Calculated gap between filled and empty levels and defect formation energy of point defects in crystals that contain indium

The table lists the gap between filled and empty levels and defect formation energy of 10 point defects in crystals that contain indium, all calculated with PBE+D3(BJ) in Quantum ESPRESSO.

```
crystal      crystal structure                                                                                                 defect  gap between filled and empty levels (eV)  defect formation energy (eV)
GaIn3Se2S2                P3m1                                                                      In interstitial, cell of 33 atoms                                       0.0                          1.51
Ga3InTeSe3                P3m1                            Ga interstitial, −2.4% biaxial strain in the (0001) plane, cell of 33 atoms                                       0.0                          1.31
GaIn3Te2Se2               P3m1                                                      Te-on-Se antisite (site 2 of 2), cell of 32 atoms                                       0.1                          0.45
In4Te2SeS                 P3m1                                                                            S vacancy, cell of 31 atoms                                       0.1                          2.67
InSe                     P-6m2                                                             Se vacancy (site 1 of 2), cell of 31 atoms                                       0.4                          2.32
GaInSe2                 P6_3mc                                                                    Ga-on-In antisite, cell of 32 atoms                                       0.4                         −0.22
In4TeSeS2                 P3m1                                                                           Te vacancy, cell of 31 atoms                                       0.5                          1.23
Ga2In2SeS3                P3m1  Ga-on-In antisite (next to 1 In and 3 Se), +1.5% biaxial strain in the (0001) plane, cell of 32 atoms                                       0.6                         −0.28
GaInSeS                  P-6m2                                                                     Se-on-S antisite, cell of 32 atoms                                       0.6                          0.21
GaInS2                     R3m                                                             S vacancy (next to 3 Ga), cell of 27 atoms                                       0.7                          3.27
```

Across this set, the gap between filled and empty levels does not follow the defect formation energy in any clear way. On average, the defect formation energy is 0.89 eV for the 7 crystals that contain gallium and 2.07 eV for the rest. At 3.27 eV, the defect formation energy of the S vacancy in GaInS2 is the highest in the set. That of the Ga-on-In antisite in Ga2In2SeS3, −0.28 eV, is the lowest.